Below are 14 crystals that contain gallium. For each, the table gives volume per atom and density, calculated with SevenNet-0 in SevenNet.

```json
[
  {"crystal": "GaPO4", "structure": "P3_121", "volume per atom (Å³)": 13.67, "density (g/cm³)": 3.3},
  {"crystal": "Li2AlGaO4", "structure": "Pc", "volume per atom (Å³)": 10.83, "density (g/cm³)": 3.3},
  {"crystal": "AlGaWO6", "structure": "P-42_1m", "volume per atom (Å³)": 10.42, "density (g/cm³)": 6.7},
  {"crystal": "Y2AlGaO6", "structure": "R-3", "volume per atom (Å³)": 10.92, "density (g/cm³)": 5.6},
  {"crystal": "GaCuS2", "structure": "P4/mmm", "volume per atom (Å³)": 16.31, "density (g/cm³)": 5.0},
  {"crystal": "GaInSbAs", "structure": "I2_12_12_1", "volume per atom (Å³)": 29.78, "density (g/cm³)": 5.3},
  {"crystal": "Ga3In3Sb3AsP2", "structure": "Pm", "volume per atom (Å³)": 28.63, "density (g/cm³)": 5.1},
  {"crystal": "ScHfGa4", "structure": "Pmmm", "volume per atom (Å³)": 17.72, "density (g/cm³)": 7.8},
  {"crystal": "AlGa2Co3", "structure": "P4/mmm", "volume per atom (Å³)": 11.90, "density (g/cm³)": 8.0},
  {"crystal": "Ga5Sb2As3", "structure": "Imm2", "volume per atom (Å³)": 26.05, "density (g/cm³)": 5.2},
  {"crystal": "Al3Ga2InN6", "structure": "P3m1", "volume per atom (Å³)": 11.85, "density (g/cm³)": 4.9},
  {"crystal": "AlGa5P6", "structure": "Cm", "volume per atom (Å³)": 20.88, "density (g/cm³)": 3.7},
  {"crystal": "GaPt2Sb", "structure": "Pmn2_1", "volume per atom (Å³)": 18.41, "density (g/cm³)": 13.1},
  {"crystal": "Al5GaAs6", "structure": "P3m1", "volume per atom (Å³)": 23.54, "density (g/cm³)": 3.8}
]
```

GaCuS2 and Ga3In3Sb3AsP2 have nearly the same density, 5.0 g/cm³ and 5.1 g/cm³. Their volume per atom differs clearly: 16.31 Å³ against 28.63 Å³. Compare density with volume per atom. No clear pattern emerges in this table. To find the density, divide the mean atomic mass by the volume per atom. Taking mass in u and volume in Å³, a factor of 1.6605 converts the result to g/cm³.